Calculated quantities: volume per atom and density. Set: 13 crystals of space group C2 that contain germanium. Method: r2SCAN. Program: GPAW 26.7.0.

```
crystal        volume per atom (Å³)  density (g/cm³)
Si11Ge                        20.42             2.59
Ti2AlSi2Ge                    15.05             4.63
V2Si3Ge                       13.11             5.46
Zn2Cu4GeSnSe8                 22.48             5.58
TiVSi2Ge2                     14.20             5.85
CdCuAgGeTe4                   30.21             5.96
Ti2WSi5Ge                     14.03             6.48
Hg2GeSnAs2P2                  25.48             6.55
NbNiSi2Ge2                    14.83             6.59
ZrHfSi2Ge2                    17.06             7.65
Ti2WSi2Ge4                    14.87             7.77
Hf2Si3Ge                      16.47             8.64
Ta3Si2Ge4                     15.52            10.58
```

The values of density and volume per atom in the table are not related in a clear way. To obtain the density in g/cm³, the mean atomic mass in u is divided by the volume per atom in Å³, and the result is multiplied by 1.6605. Averaged over the 10 crystals that contain silicon, the volume per atom is 15.56 Å³. Averaged over the rest, it is 26.06 Å³.